### A look at band gap, formation energy and lattice parameter a in crystals of space group C2

For 7 crystals of space group C2, we calculated the band gap, formation energy and lattice parameter a with WC, using GPAW, and gathered the results in the table. One property here is not a result of the calculations at all: the mean atomic mass follows from the formula alone.

```
crystal     band gap (eV)  mean atomic mass (u)  formation energy (eV/atom)   a (Å)
Si2GeO6             4.545                  25.0                      −2.372   8.671
Li2Ga2SeS3          2.640                  41.1                      −0.994  11.791
AlPSe2S2            1.418                  46.7                      −0.462   8.006
ScPSe2S2            0.816                  49.7                      −0.764   7.988
Li2Ga2Se3S          2.224                  52.8                      −0.919  12.051
GaPSe2S2            1.452                  53.8                      −0.336   7.929
Cd2Ge2AsP3          0.478                  67.2                      −0.088  12.373
```

There is a clear tendency here for a higher formation energy to come with a smaller band gap. The trend does not hold for GaPSe2S2 and ScPSe2S2. With −0.336 eV/atom against −0.764 eV/atom, GaPSe2S2 is the one whose formation energy is higher, but its band gap is larger (1.452 eV against 0.816 eV). Among the 4 crystals that contain phosphorus, the mean band gap is 1.041 eV. The remaining crystals average 3.136 eV. Of all the crystals here, Si2GeO6 has the largest band gap (4.545 eV) and Cd2Ge2AsP3 the smallest (0.478 eV).